# Table of net spin moments per atom for crystals that contain platinum

Here are 6 crystals that contain platinum. The columns show net spin moments per atom. These are calculated values. The method is PBEsol, and the program is the unnamed code. The atomic mass values are not results of the calculations. They follow from the composition in the formula.

| crystal | structure | mean atomic mass (u) | net moment per atom (μB) |
|---|---|---|---|
| FePt3 | P4/mmm | 160.27 | 0.0 |
| CrPt2W5 | P-4m2 | 170.17 | 0.1 |
| Cr2PtW | Ama2 | 120.73 | 0.2 |
| Cr3Pt2W3 | R32 | 137.21 | 0.3 |
| Fe3Ni2Pt | Pmma | 80.00 | 1.6 |
| Mn3Ni2Pt | Pmma | 79.55 | 2.1 |

Compare the mean atomic mass with the net spin moment per atom. Crystals with a higher mean atomic mass mostly have a smaller net spin moment per atom. This is a tendency, not a rule. An exception is CrPt2W5 compared with FePt3. Its mean atomic mass is higher: 170.17 u versus 160.27 u. Its net spin moment per atom is larger: 0.1 μB versus 0.0 μB. The mean net spin moment per atom is 0.2 μB for the 3 crystals that contain chromium. It is 1.2 μB for the remaining ones. The top value of the net spin moment per atom belongs to Mn3Ni2Pt: 2.1 μB. The bottom value belongs to FePt3: 0.0 μB.